**Table of minimum direct gaps for crystals of space group Cmmm**

The table lists minimum direct gaps for 12 crystals of space group Cmmm, calculated with HSE06@PBE in GPAW. These calculations use structures relaxed with r2SCAN. The column of mean atomic mass needs no calculation, since the formula fixes it.

| crystal | minimum direct gap (eV) | mean atomic mass (u) |
|---|---|---|
| Bi4TeSeO4 | 1.7 | 110.6 |
| HgPt3O6 | 1.0 | 88.2 |
| CaBrCl | 6.3 | 51.8 |
| LaNbO4 | 4.5 | 49.3 |
| HfSiO4 | 3.8 | 45.1 |
| HfGe3O8 | 3.7 | 43.7 |
| ZnGeO2 | 1.8 | 42.5 |
| HfSiGe2O8 | 4.2 | 40.0 |
| ZrGeO4 | 3.2 | 38.0 |
| Ca2Cl2O | 5.7 | 33.4 |
| ZrSiGe2O8 | 4.1 | 32.7 |
| ZrSi3O8 | 3.4 | 25.3 |

Of all entries, CaBrCl has the largest minimum direct gap, at 6.3 eV, and HgPt3O6 the smallest, at 1.0 eV. No clear link between the minimum direct gap and the mean atomic mass appears here. Some of these crystals exist only on paper, and calculations of this kind do not show which can be made.